**Table of Debye temperature and mean nearest-neighbour distance for crystals of three elements**

Calculations with PBE in VASP gave the Debye temperature and mean nearest-neighbour distance shown here. The table contains 6 crystals of three elements.

```
crystal     structure  elastic Debye temperature (K)  mean nearest-neighbour distance (Å)
AlInPd   half-Heusler                            229                                2.695
Na2ClF         P4/mmm                            355                                2.642
Na4ClF3         Pm-3m                            399                                2.524
In2PN           P-4m2                            310                                2.326
Al3GaO6            R3                            844                                1.887
InBN2           P-4m2                            639                                1.792
```

The Debye temperature mostly falls as the mean nearest-neighbour distance rises. Crystals with a larger mean nearest-neighbour distance usually show a lower Debye temperature. Na2ClF and In2PN form an exception. The mean nearest-neighbour distance of Na2ClF is 2.642 Å, against 2.326 Å for In2PN. The Debye temperature of Na2ClF is 355 K, which is higher than the 310 K of In2PN.